We calculated the band gaps of 8 crystals with the cubic perovskite structure. The method was PBE. The program was GPAW. The results are collected in the table below. The crystal structures were relaxed before these calculations. This was done with another method, r2SCAN. Note the mean atomic mass in the table. It depends only on the formula and is not a calculation result. Keep in mind that PBE tends to give band gaps that are too small. Measured band gaps are usually larger.

| crystal | band gap (eV) | mean atomic mass (u) |
|---|---|---|
| SrTiO3 | 1.897 | 37 |
| PbTiO3 | 1.614 | 61 |
| CsPbBr3 | 1.608 | 116 |
| SrSnO3 | 1.424 | 51 |
| CsGeBr3 | 0.576 | 89 |
| CsSnBr3 | 0.448 | 98 |
| TiZnO3 | 0.000 | 32 |
| ZrCdO3 | 0.000 | 50 |

The series CsGeBr3 0.576 eV, CsSnBr3 0.448 eV, CsPbBr3 1.608 eV shows no steady trend. Going down the group, the band gap changes direction along the way. Sorting the crystals by mean atomic mass does not sort them by band gap. No clear link between the two appears here. SrSnO3 and ZrCdO3 make an instructive pair. The mean atomic mass is 51 u for SrSnO3 and 50 u for ZrCdO3. The band gap, however, is 1.424 eV for SrSnO3 and 0.000 eV for ZrCdO3.